Below are 11 films that contain phosphorus with their band gap, electron affinity and ionisation energy. All values were calculated with r2SCAN in VASP 6.6.1. The structures had already been relaxed with PBEsol before any of these calculations.

```
crystal          crystal structure                   film  band gap (eV)  electron affinity (eV)  ionisation energy (eV)
AlGa3As2P2(010)                 Cm                  3.9 Å          2.064                     3.7                   5.737
KZnP(11-20)                      –  8 Å, K at the surface          1.823                     2.2                   3.973
Al4InP5(11-20)                 R3m                  7.8 Å          1.666                     4.2                   5.912
GaInSbP(11-20)                P3m1                  4.2 Å          1.613                     3.8                   5.456
RbTiPBr2(11-20)              P-6m2                  6.3 Å          1.555                     3.2                   4.743
In2SbP(11-20)                 P3m1                  8.7 Å          1.409                     3.7                   5.154
Ga2In3AsP4(010)               Imm2                  8.1 Å          1.237                     4.0                   5.249
Al2AsP(11-20)                  R3m                  9.9 Å          1.147                     4.6                   5.771
AgBiPI(11-20)                  R3m                  8.1 Å          0.864                     4.2                   5.064
Al4GaP5(11-20)                 R3m                  5.8 Å          0.649                     5.1                   5.789
Al3AsP2(11-20)                P3m1                  5.9 Å          0.564                     5.1                   5.700
```

If you compare two crystals, the one with the larger electron affinity usually has the higher ionisation energy as well. The trend breaks down for AgBiPI(11-20) and AlGa3As2P2(010). Although AgBiPI(11-20) has the larger electron affinity of the two (4.2 eV and 3.7 eV), its ionisation energy is lower than that of AlGa3As2P2(010) (5.064 eV and 5.737 eV). The ionisation energy ranges from 3.973 eV for KZnP(11-20) up to 5.912 eV for Al4InP5(11-20).